**Data for crystals that contain barium: minimum direct gap and effective electron mass**

The table below lists the minimum direct gap and effective electron mass of 7 crystals that contain barium, as calculated with revPBE in GPAW. The structures used here were obtained beforehand by relaxation with PBE. The mean atomic mass is determined by the formula alone and does not come from the calculations.

| crystal | structure | minimum direct gap (eV) | electron mass (mₑ) | mean atomic mass (u) |
|---|---|---|---|---|
| Ba2TiPbO6 | P4mm | 1.35 | 0.50 | 62.6 |
| BaSrMg4As4 | P-3m1 | 1.48 | 0.48 | 62.2 |
| BaSrF4 | R-3m | 6.88 | 0.51 | 50.2 |
| BaSrMg4Sb4 | P-3m1 | 1.48 | 0.36 | 80.9 |
| BaSrMg4P4 | P-3m1 | 1.71 | 0.52 | 44.6 |
| BaSnF6 | R-3 | 5.73 | 0.81 | 46.3 |
| Ba4ZrHf2TiO12 | I4mm | 2.76 | 0.77 | 61.9 |

Crystals with a larger effective electron mass mostly have a lower mean atomic mass. Ba2TiPbO6 and BaSrMg4As4 run against this tendency. Although Ba2TiPbO6 has the larger effective electron mass (0.50 mₑ, compared with 0.48 mₑ for BaSrMg4As4), its mean atomic mass of 62.6 u is higher than the 62.2 u of BaSrMg4As4. The effective electron mass ranges from 0.36 mₑ for BaSrMg4Sb4 to 0.81 mₑ for BaSnF6.